## Table of maximum shift of a host atom and outward shift of the neighbours for point defects in crystals that contain sulfur

For 20 point defects in crystals that contain sulfur I ran PBEsol calculations in the unnamed code. The table shows the resulting maximum shift of a host atom and outward shift of the neighbours.

```
crystal	crystal structure	defect	max. shift of a host atom (Å)	mean outward shift of neighbours (Å)
Bi2Sb2Te5S	P1	Sb-on-Te antisite (site 1 of 5), cell of 30 atoms	0.15	-0.09
MgS	P6_3mc	S vacancy (site 2 of 4), cell of 47 atoms	0.31	-0.22
ZnS	zinc blende	Zn vacancy, cell of 31 atoms	0.08	-0.08
AlIn3S6	R3	S vacancy (site 1 of 2), cell of 29 atoms	1.07	-0.07
PtS	P4_2/mmc	S-on-Pt antisite, −0.75% biaxial strain in the (001) plane, cell of 32 atoms	0.05	0.03
CoCu2SnS4	I-42m	Co-on-Cu antisite, cell of 32 atoms	0.11	-0.10
ZrHf2Te2S4	–	Hf vacancy, sheet, cell of 35 atoms	0.97	0.31
SrSnS3	Pnma	Sn-on-S antisite (next to 1 Sn), cell of 40 atoms	0.37	-0.16
TaCr3Ag2S8	R-3m	Cr-on-Ag antisite, cell of 28 atoms	0.34	-0.08
CrCuS2	R3m	Cu-on-Cr antisite, cell of 28 atoms	0.23	0.05
Sn3Pb3Se5S	P3m1	Sn vacancy (site 1 of 3), cell of 35 atoms	0.13	0.08
NbW2Se3S3	–	W vacancy (site 2 of 2), sheet, cell of 26 atoms	0.10	-0.03
MnCdSeS	R3m	Cd-on-Mn antisite, cell of 32 atoms	0.10	0.09
ZnCd2Hg3Te3S3	Cm	Te-on-Hg antisite (site 2 of 2), cell of 36 atoms	0.24	0.10
Zn3Hg2S5	R3m	S vacancy (site 4 of 5), cell of 29 atoms	1.42	-0.10
VWS4	–	V vacancy, sheet, cell of 35 atoms	0.05	0.02
Ti3SeS5	–	Ti vacancy (next to 5 S and 1 Se), sheet, cell of 26 atoms	1.40	0.28
InS	–	S vacancy, sheet, cell of 35 atoms	0.29	-0.25
Ga2SeS2	I4_1md	Ga vacancy, cell of 39 atoms	1.11	-0.43
TaWMoS6	–	S vacancy (next to 1 Mo and 2 Ta), sheet, cell of 26 atoms	0.08	-0.02
```

The S vacancy in Zn3Hg2S5 and the Ti vacancy in Ti3SeS5 are a good example that a similar maximum shift of a host atom doesn't mean a similar outward shift of the neighbours. The maximum shift of a host atom values are 1.42 Å and 1.40 Å, the outward shift of the neighbours values -0.10 Å and 0.28 Å. The maximum shift of a host atom tells you little about the outward shift of the neighbours in this table. I don't see a consistent pattern. The mean maximum shift of a host atom is 0.08 Å among the 3 crystals that contain tungsten, against 0.49 Å among those that don't.